**Electron affinity, ionisation energy and minimum direct gap for a set of films with (100) faces**

All electron affinity, ionisation energy and minimum direct gap values in the following table come from HSE06@PBE calculations in GPAW. The table covers 14 films with (100) faces. I took crystal structures that had already been relaxed with PBEsol.

\begin{tabular}{lrrrrr}
\hline
crystal & crystal structure & film & electron affinity (eV) & ionisation energy (eV) & minimum direct gap (eV) \\
\hline
CsRbSe(100) & P4/nmm & 5.7 Å & 1.29 & 3.62 & 2.329 \\
SrCdSbF(100) & P4/nmm & 4.4 Å & 3.00 & 3.89 & 0.893 \\
RbTlO(100) & P4/nmm & 12.7 Å & 3.02 & 3.93 & 1.871 \\
BaLiGaP2(100) & I-4m2 & 7.9 Å & 3.55 & 4.23 & 1.071 \\
CdPb3Te4(100) & C2/m & 7.3 Å & 3.71 & 4.48 & 1.108 \\
Al5As4P(100) & I-4 & 17.8 Å & 4.19 & 4.98 & 1.069 \\
Zn2HgSe3(100) & Imm2 & 4.1 Å & 3.47 & 6.24 & 2.777 \\
Zn2TeSe(100) & Pmn2\_1 & 4.1 Å & 2.74 & 6.37 & 3.623 \\
AlB2N3(100) & I-4m2 & 8.1 Å & 3.59 & 6.38 & 2.794 \\
ZnSiN2(100) & Pna2\_1 & 10.5 Å & 3.08 & 6.56 & 3.493 \\
MgZn2S3(100) & I-4m2 & 5.8 Å & 3.15 & 6.79 & 3.681 \\
BaTa2O6(100) & Pbam & 9.1 Å & 2.36 & 7.04 & 5.316 \\
SrHfO3(100) & I4/mcm & 8.6 Å & 1.93 & 7.21 & 5.301 \\
InHO2(100) & Pmn2\_1 & 8.2 Å & 4.36 & 7.55 & 3.187 \\
\hline
\end{tabular}

Of all entries, BaTa2O6(100) has the largest minimum direct gap, at 5.316 eV, and SrCdSbF(100) the smallest, at 0.893 eV. As a rule, where the ionisation energy is higher, the minimum direct gap is larger too. Among the exceptions I count Al5As4P(100) and CsRbSe(100). Here the crystal with the higher ionisation energy, Al5As4P(100) (4.98 eV against 3.62 eV), has the smaller minimum direct gap (1.069 eV against 2.329 eV). A mean minimum direct gap of 3.919 eV holds for the 4 crystals that contain oxygen, and one of 2.284 eV for all others.